## Crystals of space group I4/mmm: bulk modulus, elastic constant C33 and entropy at 298 K

This data set lists the bulk modulus, elastic constant C33 and entropy at 298 K of 9 crystals of space group I4/mmm. All values were calculated with PBEsol in VASP.

| crystal | bulk modulus (GPa) | C33 (GPa) | entropy at 298 K (J/(K·mol of atoms)) |
|---|---|---|---|
| Ca2Bi | 33.7 | 87 | 42.39 |
| SrAg2Ge2 | 72.9 | 125 | 41.59 |
| CaPd2As2 | 100.7 | 158 | 40.59 |
| TlPd3 | 165.7 | 193 | 40.45 |
| BaPd2P2 | 109.3 | 169 | 38.17 |
| LiCu2P2 | 102.6 | 222 | 29.91 |
| LuCu2Si2 | 131.3 | 231 | 29.39 |
| LaFe2P2 | 134.9 | 132 | 25.39 |
| SrFe2P2 | 98.0 | 92 | 24.98 |

Of the crystals listed, Ca2Bi has the lowest bulk modulus (33.7 GPa) and TlPd3 the highest (165.7 GPa). Sorting the table by bulk modulus shows that the elastic constant C33 is mostly higher where the bulk modulus is higher, though not in every case. LaFe2P2 and LiCu2P2 go against this tendency. The bulk modulus of LaFe2P2 is higher (134.9 GPa compared with 102.6 GPa), but its elastic constant C33, at 132 GPa, is lower than the 222 GPa of LiCu2P2.